Calculated maximum gap near the Fermi level, change in volume per atom and substitution energy of tin-doped crystals

We consider 7 tin-doped crystals. Their maximum gap near the Fermi level, change in volume per atom and substitution energy, given in the table, are results of PBEsol calculations carried out in GPAW 26.7.0.

```
crystal    crystal structure                      defect  max. gap near the Fermi level (eV)  change in volume (%)  substitution energy (eV)
ScAlIn2O6                 R3  Sn-doped, cell of 40 atoms                               2.371                   1.4                      5.86
Al2AsP                   R3m  Sn-doped, cell of 28 atoms                               1.229                   1.0                      1.74
GaAlAs2                  R3m  Sn-doped, cell of 28 atoms                               0.745                   1.8                      1.75
Ga2TeS2               I4_1md  Sn-doped, cell of 30 atoms                               0.735                   1.5                      1.48
Ga3AlAs4               P-43m  Sn-doped, cell of 32 atoms                               0.506                   2.3                      1.32
SiGe             zinc blende  Sn-doped, cell of 32 atoms                               0.449                   1.7                      0.23
Al3SbAs2                Imm2  Sn-doped, cell of 30 atoms                               0.448                   0.0                      1.23
```

A higher substitution energy is generally accompanied by a larger maximum gap near the Fermi level in this table. The tendency does not hold in every case. Compare Sn-doped GaAlAs2 and Sn-doped Al2AsP: the former has the higher substitution energy (1.75 eV against 1.74 eV), but its maximum gap near the Fermi level is smaller (0.745 eV against 1.229 eV). Of the crystals in the table, Sn-doped ScAlIn2O6 has the highest substitution energy, at 5.86 eV, and Sn-doped SiGe the lowest, at 0.23 eV.